Computed net spin moments per atom of selected crystals that contain sulfur

The net spin moments per atom of 12 crystals that contain sulfur were obtained from HSE06 calculations performed with the unnamed plane-wave code and are collected in the table. The calculations were based on structures relaxed in advance with PBEsol. Unlike the other quantities, the mean atomic mass follows from the composition alone and was not obtained from the calculations.

| crystal | structure | net moment per atom (μB) | mean atomic mass (u) |
|---|---|---|---|
| MnS | Cmc2_1 | 0.00 | 43.50 |
| LiFeS2 | C2/m | 0.00 | 31.73 |
| Ba2CrHgS4 | P4/mmm | 0.00 | 81.94 |
| GaMo4Se4S4 | Cm | 0.08 | 69.05 |
| HfVSn2S8 | C2/m | 0.08 | 60.28 |
| Ta3FeS6 | P6_322 | 0.11 | 79.11 |
| TiNb2VS8 | Cm | 0.16 | 45.09 |
| Li12Mn4SO11 | Amm2 | 0.57 | 18.25 |
| TiCr2S4 | C2/m | 0.86 | 40.01 |
| Mn2NiS4 | C2/m | 1.01 | 42.40 |
| MnCdSeS | R3m | 1.25 | 69.59 |
| Mn4Co4CS | P4/mmm | 1.99 | 49.96 |

From the values obtained, no clear connection between the mean atomic mass and the net spin moment per atom is found.